### The Young's modulus and Debye temperature of crystals of space group P4/mmm from calculation

For 10 crystals of space group P4/mmm, the Young's modulus and Debye temperature were computed with UPET 0.3.1 using PET-MAD-S 1.6. The values are collected in the table below. As for the mean atomic mass, it follows from the formula alone and is not a product of the calculations.

| crystal | mean atomic mass (u) | Young's modulus (GPa) | elastic Debye temperature (K) |
|---|---|---|---|
| HfTiCN | 63 | 415 | 624.05 |
| KWN2F | 54 | 268 | 561.48 |
| K2TaBiO6 | 56 | 260 | 546.45 |
| TaNbCN | 75 | 304 | 481.33 |
| NbIrRu2 | 122 | 331 | 414.62 |
| Ti2RuMo | 73 | 175 | 387.14 |
| RhW | 143 | 312 | 368.16 |
| CdSn2PbS4 | 86 | 70 | 246.25 |
| Sn2Pb2SeS3 | 103 | 70 | 227.52 |
| Li4Ag2BiSb | 72 | 45 | 204.51 |

The table shows a general tendency for the Young's modulus to rise with the Debye temperature, even if individual crystals depart from it. The tendency is not without exceptions. Thus KWN2F has a higher Debye temperature than NbIrRu2 (561.48 K against 414.62 K), yet its Young's modulus is lower: 268 GPa compared with 331 GPa. Splitting the table, one finds a mean Young's modulus of 329 GPa among the 3 crystals that contain nitrogen and of 180 GPa among the others. Within this set, HfTiCN shows the highest Young's modulus and Li4Ag2BiSb the lowest.